For 15 crystals that contain oxygen, the table gives the band gaps as WC calculations in Quantum ESPRESSO yield them. We take the geometries from an earlier relaxation with HSE06. We derive the mean atomic mass from the formula rather than from the calculations. Calculations with WC usually yield band gaps smaller than those found by measurement.

```
crystal,mean atomic mass (u),band gap (eV)
Li2O (Pnma),10.0,5.71
SiO2 (P6_3/mmc),20.0,5.65
SiO2 (C222_1),20.0,5.74
Al2O3 (R-3c),20.4,6.13
SiGeO4 (I-4),27.5,4.93
Fe2O3 (R-3c),31.9,0.00
Ga2O3 (R-3c),37.5,2.69
ZrO2 (P2_1/c),41.1,3.66
AlAgO2 (R-3m),41.7,1.44
SrSc2HfO6 (P4/mmm),45.2,1.72
SrSnO3 (Imma),50.9,1.82
BaO2 (I4/mmm),56.4,2.07
BiFeO3 (R3c),62.6,1.01
Ba2SnO4 (I4/mmm),65.3,2.74
LaInAu2O4 (C2/m),89.0,1.27
```

Al2O3 has the largest band gap in the table, 6.13 eV, and Fe2O3 the smallest, 0.00 eV. The band gap and the mean atomic mass mostly move in opposite directions in this table. One exception involves Ba2SnO4 and Fe2O3. Although Ba2SnO4 has the larger band gap, with 2.74 eV against 0.00 eV, its mean atomic mass of 65.3 u is higher than that of Fe2O3, 31.9 u. Averaged over the 3 crystals that contain silicon, the band gap comes to 5.44 eV, compared with 2.52 eV for the rest.